Calculated mean nearest-neighbour distance and formation energy for crystals of space group Pmmm

Calculations with PET-OMat-S, run in UPET, gave the mean nearest-neighbour distance and formation energy of 8 crystals of space group Pmmm, which are listed in the table. The mean atomic mass was derived from the formula of each crystal rather than calculated.

| crystal | mean nearest-neighbour distance (Å) | formation energy (eV/atom) | mean atomic mass (u) |
|---|---|---|---|
| CoNi8Ru3 | 2.53 | 0.1525 | 69.3 |
| Fe7Ni | 2.46 | 0.0140 | 56.2 |
| TaCuAgPt | 2.75 | 0.0076 | 136.9 |
| Nb2Ni5Pd5 | 2.65 | −0.2244 | 84.3 |
| MnZnPd2 | 2.69 | −0.4051 | 83.3 |
| ZrNbCN | 2.25 | −1.0815 | 52.5 |
| YAl3N4 | 2.09 | −1.1375 | 28.2 |
| Rb2Sn2I3Cl3 | 3.13 | −1.2671 | 89.5 |

Crystals with a higher mean atomic mass mostly had a larger mean nearest-neighbour distance as well. Comparing TaCuAgPt with Rb2Sn2I3Cl3 went against the tendency: the mean atomic mass of TaCuAgPt was higher (136.9 u against 89.5 u), yet its mean nearest-neighbour distance was smaller (2.75 Å against 3.13 Å). In this set, the mean nearest-neighbour distance was largest for Rb2Sn2I3Cl3, with 3.13 Å, and smallest for YAl3N4, with 2.09 Å.